# Net spin moments per atom of crystals of three elements from calculation

The table below lists the net spin moments per atom of 10 crystals of three elements, calculated at the LAK level with VASP. The crystal structures used in these calculations had previously been relaxed at the PBE level. Unlike the other columns, the mean atomic mass was obtained from the formula rather than from the calculations.

| crystal | mean atomic mass (u) | net moment per atom (μB) |
|---|---|---|
| HfTaFe4 (P6_3mc) | 97.1 | 1.3 |
| VCrTe3 (R-3) | 97.1 | 1.0 |
| TaFeO4 (C2/m) | 50.1 | 0.8 |
| HfFeNi (Imma) | 97.7 | 0.7 |
| GaNi2Ru (Heusler) | 72.0 | 0.7 |
| MnMoB2 (I4_1md) | 43.1 | 0.7 |
| MnGeO4 (Cmmm) | 31.9 | 0.5 |
| TaCrN2 (P-6) | 65.2 | 0.4 |
| FeCo3S8 (R-3) | 40.8 | 0.2 |
| Al8CoNi7 (Pmmm) | 42.9 | 0.1 |

In general, a higher mean atomic mass goes along with a larger net spin moment per atom in this set. For HfFeNi and TaFeO4 the tendency does not hold. With 97.7 u, the mean atomic mass of HfFeNi is higher than the 50.1 u of TaFeO4, yet its net spin moment per atom, 0.7 μB, is smaller than 0.8 μB. Among the crystals in the table, HfTaFe4 has the largest net spin moment per atom (1.3 μB), whereas Al8CoNi7 has the smallest (0.1 μB). With mean atomic masses of 97.1 u and 97.7 u, HfTaFe4 and HfFeNi are nearly alike in this respect, whereas their net spin moments per atom, 1.3 μB and 0.7 μB, are clearly not.